## Point defects in crystals that contain zinc: calculated defect formation energy and maximum shift of a host atom

I calculated the defect formation energy and maximum shift of a host atom of 18 point defects in crystals that contain zinc with SevenNet-0 in SevenNet and list the results in the table below.

```
crystal     crystal structure                                                                                       defect  defect formation energy (eV)  max. shift of a host atom (Å)
ScZnAlO4                  R3m  O vacancy (next to 3 Sc and 1 Zn), −3% biaxial strain in the (0001) plane, cell of 27 atoms                           6.0                           0.48
Zn5CdTeSe5                 Cm                                                            Se interstitial, cell of 37 atoms                           1.5                           1.00
Mg2Zn3S5                  R3m                                                   Zn vacancy (site 2 of 3), cell of 29 atoms                           3.8                           0.08
ZnO                       R3m                          Zn vacancy, +1% biaxial strain in the (111) plane, cell of 31 atoms                           2.5                           0.28
ZnCdHgS3                 P3m1                                                             F interstitial, cell of 25 atoms                          -1.7                           0.14
LuZnCuAs2                P3m1                                                            Cu interstitial, cell of 31 atoms                           0.7                           0.15
Zn5Se4S                   R3m                                                   Se vacancy (site 1 of 4), cell of 29 atoms                           3.5                           0.67
MgZnO2                   R-3m                                                          Mg-on-Zn antisite, cell of 32 atoms                          -2.8                           0.03
ZnIn6GeN8                P3m1                                                    N vacancy (site 4 of 4), cell of 31 atoms                           1.4                           0.11
ZnSiO3                   C2/m                                          O vacancy (next to 3 Si and 1 Zn), cell of 29 atoms                           5.8                           0.72
BaZnBO3F                  P-6                                                                  O vacancy, cell of 27 atoms                           5.4                           0.52
Mg3Zn5O8                 P3m1                                                   Mg vacancy (site 2 of 3), cell of 47 atoms                           7.9                           0.58
ZnCd3Se2S2                R3m                                          S vacancy (next to 3 Cd and 1 Zn), cell of 31 atoms                           2.4                           0.51
MgZnGa4O8               F-43m                                          O vacancy (next to 3 Ga and 1 Mg), cell of 27 atoms                           6.1                           0.10
MgZn3O4                 Pm-3m                                                             F interstitial, cell of 33 atoms                           0.8                           1.45
Mg4ZnO5                  R-3m                                            Zn-on-Mg antisite (site 2 of 2), cell of 40 atoms                           2.7                           0.03
ZnS               zinc blende                                                             H interstitial, cell of 33 atoms                           1.2                           0.54
Zn2SeS                  P-4m2                                                                 Zn vacancy, cell of 31 atoms                           2.6                           0.18
```

In these data, knowing the defect formation energy of a crystal says little about its maximum shift of a host atom.